Below are 7 films with (11-20) faces that contain oxygen. Their surface energy and mean nearest-neighbour distance were calculated with rigid-ion Morse. The program was LAMMPS.

| crystal | crystal structure | film | surface energy (J/m²) | mean nearest-neighbour distance (Å) |
|---|---|---|---|---|
| MgGeO3(11-20) | R-3 | 9.9 Å | 1.919 | 1.843 |
| MgO(11-20) | P6_3/mmc | 8.7 Å | 1.169 | 2.009 |
| ZnGeO3(11-20) | R3c | 5.1 Å | 1.731 | 1.822 |
| MgZnO2(11-20) | R3m | 6.4 Å | 1.278 | 1.921 |
| Al2O3(11-20) | R3m | 7.6 Å | 2.502 | 1.752 |
| MgTiO3(11-20) | R3c | 7.6 Å | 1.824 | 1.897 |
| ScAlO3(11-20) | R-3 | 10.2 Å | 2.073 | 1.861 |

Al2O3(11-20) has the highest surface energy, with 2.502 J/m². MgO(11-20) has the lowest, with 1.169 J/m². Compare the surface energy with the mean nearest-neighbour distance. Where the surface energy is higher, the mean nearest-neighbour distance tends to be smaller. An exception is ScAlO3(11-20). Its surface energy of 2.073 J/m² is higher than the 1.731 J/m² of ZnGeO3(11-20). Its mean nearest-neighbour distance of 1.861 Å is larger than the 1.822 Å of ZnGeO3(11-20).